Results for crystals that contain manganese: density, mean nearest-neighbour distance, formation energy and net spin moment per atom

Here you find 8 crystals that contain manganese. For each of them, the density, mean nearest-neighbour distance, formation energy and net spin moment per atom were calculated with PBEsol in VASP, and the table shows the results.

```
crystal	density (g/cm³)	mean nearest-neighbour distance (Å)	formation energy (eV/atom)	net moment per atom (μB)
MnNiPd2O4 (P2/m)	7.62	1.935	-1.012	0.54
MnWMoB2 (Cmmm)	11.40	2.128	-0.489	0.40
Mg3MnO4 (Pm-3m)	4.11	2.131	-2.422	0.00
Mn2PF (R-3m)	4.99	2.339	-0.574	1.77
LiMnCl3 (R-3)	2.83	2.470	-1.373	1.00
MnZn2Al2Ni3 (P4mm)	7.25	2.476	-0.372	0.30
MnInCu2 (Heusler)	8.72	2.638	0.090	0.92
MnCdTe2 (I-42d)	5.45	2.725	-0.139	1.25
```

- The mean nearest-neighbour distance ranges from 1.935 Å for MnNiPd2O4 to 2.725 Å for MnCdTe2.
- Crystals with a larger mean nearest-neighbour distance tend to have a higher formation energy as well.
- One exception is LiMnCl3, whose mean nearest-neighbour distance of 2.470 Å is larger than the 2.128 Å of MnWMoB2, whilst its formation energy, -1.373 eV/atom, is lower than -0.489 eV/atom.